PET-OMat-S+D3(BJ) calculations in UPET gave the mean nearest-neighbour distances listed here for 11 crystals of two elements. No calculation is needed for the mean atomic mass: the formula gives it.

| crystal | mean nearest-neighbour distance (Å) | mean atomic mass (u) |
|---|---|---|
| OsSe2 (Pnnm) | 2.46 | 116.06 |
| LuN (rock salt) | 2.36 | 94.49 |
| Al2Te3 (Cc) | 2.60 | 87.35 |
| CsF (P6_3/mmc) | 2.90 | 75.95 |
| PBr3 (P6_3) | 2.25 | 67.67 |
| As2S3 (C2/m) | 2.36 | 49.20 |
| GeO2 (Pccn) | 1.74 | 34.88 |
| Sc2O3 (R3m) | 2.05 | 27.58 |
| TiO2 (fluorite) | 2.08 | 26.62 |
| SiO2 (P6_222) | 1.62 | 20.03 |
| AlH3 (Pnnm) | 1.70 | 7.50 |

The mean nearest-neighbour distance ranges from 1.62 Å for SiO2 to 2.90 Å for CsF. Where the mean atomic mass is higher, the mean nearest-neighbour distance tends to be larger too. The trend fails for OsSe2 against CsF. With the higher mean atomic mass (116.06 u against 75.95 u), OsSe2 has the smaller mean nearest-neighbour distance (2.46 Å against 2.90 Å).